Calculations with r2SCAN+D4 in VASP provided the band gaps of the 10 crystals that contain gallium listed here. All calculations start from structures relaxed with PBEsol. Mean atomic masses are obtained from the chemical formula, not from the calculations.

| crystal | mean atomic mass (u) | band gap (eV) |
|---|---|---|
| Cs2LiGaI6 (P4/mmm) | 110.4 | 0.0 |
| AlGaBiSb (P3m1) | 106.9 | 0.0 |
| GaAs (zinc blende) | 72.3 | 1.0 |
| AlGaO3 (R32) | 28.9 | 4.8 |
| GaIn2SbAs2 (P3m1) | 95.2 | 0.0 |
| Ga3As2N (Imm2) | 62.2 | 0.0 |
| GaIn3N4 (P3m1) | 58.8 | 0.3 |
| AlGaBi2 (P3m1) | 128.7 | 0.0 |
| Ga2AsP (R3m) | 61.3 | 0.7 |
| Ga2TeSeS (Cc) | 75.6 | 1.4 |

In general, the band gap is smaller where the mean atomic mass is higher. Ga2TeSeS does not follow this tendency: its mean atomic mass is higher than that of GaIn3N4 (75.6 u compared with 58.8 u), yet its band gap is larger (1.4 eV compared with 0.3 eV).